# Point defects in crystals that contain carbon: density of states near the Fermi level and outward shift of the neighbours

For 6 point defects in crystals that contain carbon I calculated the density of states near the Fermi level and outward shift of the neighbours with PBEsol, using GPAW, and collected the results in the table below.

```
crystal,crystal structure,defect,DOS within 0.4 eV of the Fermi level (states/eV per atom),mean outward shift of neighbours (Å)
Ca3Zr3Sn2C2,P-4m2,"Zr vacancy (site 1 of 2), cell of 29 atoms",0.31,0.302
Ti3NbSi2C2,Pmm2,"Ti vacancy (site 1 of 3), cell of 31 atoms",0.65,0.188
Ge3C,P-6m2,"C vacancy, cell of 31 atoms",0.20,0.180
MoSi4C5,P3m1,"Mo vacancy, cell of 39 atoms",0.18,0.129
Ti2Ta3C5,C2/m,"C vacancy (site 3 of 3), cell of 29 atoms",0.30,0.084
Si4GeC3,P-43m,"C-on-Ge antisite, cell of 32 atoms",0.08,-0.285
```

In this set, the Zr vacancy in Ca3Zr3Sn2C2 has the largest outward shift of the neighbours, 0.302 Å, and the C-on-Ge antisite in Si4GeC3 the smallest, −0.285 Å. As a rough rule, crystals with a higher density of states near the Fermi level here also tend to have a larger outward shift of the neighbours, though not in every case. Compare the Ti vacancy in Ti3NbSi2C2 with the Zr vacancy in Ca3Zr3Sn2C2. Although the Ti vacancy in Ti3NbSi2C2 has the higher density of states near the Fermi level, 0.65 states/eV per atom against 0.31 states/eV per atom, its outward shift of the neighbours of 0.188 Å is smaller than that of the Zr vacancy in Ca3Zr3Sn2C2, 0.302 Å. The 3 crystals that contain silicon have a mean outward shift of the neighbours of 0.011 Å, and the rest have a mean of 0.189 Å.